This data set holds 16 crystals of space group P4/mmm with their volume per atom and net spin moment per atom, all calculated with WC using SIESTA 5.4.2.

| crystal | volume per atom (Å³) | net moment per atom (μB) |
|---|---|---|
| Sr2MnCoO5 | 12.1 | 0.620 |
| Al2CoAg | 13.8 | 0.132 |
| NiCu | 10.8 | 0.244 |
| FeNi | 10.8 | 1.632 |
| Sr2TaFeO6 | 12.4 | 0.382 |
| Mn2Fe3Ni | 10.9 | 1.585 |
| CoPt | 13.0 | 1.111 |
| FeCo3 | 10.7 | 1.853 |
| CoAg | 13.9 | 0.900 |
| Fe3NiPt2 | 13.0 | 1.705 |
| Fe3Co2Ni | 11.1 | 2.076 |
| FePd | 13.3 | 1.653 |
| Ba2MnCoO5 | 13.3 | 0.662 |
| Ba2CoNiO5 | 13.1 | 0.483 |
| SrFeO2 | 13.0 | 0.783 |
| NiCu2Ru | 11.8 | 0.389 |

The volume per atom ranged from 10.7 Å³ for FeCo3 to 13.9 Å³ for CoAg. Knowing the volume per atom of a crystal here gave no clear indication of its net spin moment per atom. Of the crystals in the table, 7 contain nickel. Their mean volume per atom was 11.6 Å³, against 12.8 Å³ for the others. With almost equal volumes per atom, 10.8 Å³ for NiCu and 10.7 Å³ for FeCo3, the two crystals still differed clearly in net spin moment per atom: 0.244 μB against 1.853 μB.